This entry records the volume per atom and band gap of 8 crystals of space group P-43m. The values came from PBEsol+D3 calculations run in SIESTA 5.4.2. Mean atomic masses were taken from the formulas, not from the calculations.

```
crystal  volume per atom (Å³)  band gap (eV)  mean atomic mass (u)
GaB3N4                  7.144          3.666                 19.77
Al3BN4                  9.199          3.214                 18.47
Ga3BN4                  9.774          2.629                 34.50
ZnCd3O4                15.009          0.000                 58.33
Al3BP4                 17.996          1.017                 26.96
Ga3BAs4                20.120          0.792                 64.96
Ga4AsP3                20.724          1.240                 55.84
In4As3P                27.501          0.000                 89.38
```

The table showed a tendency for the band gap to be smaller in crystals whose mean atomic mass was higher. Against this tendency, the band gap of GaB3N4 (3.666 eV) was larger than that of Al3BN4 (3.214 eV), even though GaB3N4 had the higher mean atomic mass (19.77 u against 18.47 u). Averaged over the 3 crystals that contain nitrogen, the band gap was 3.170 eV, against 0.610 eV for the rest. The band gaps were calculated with PBEsol+D3, which usually gives smaller values than measurement.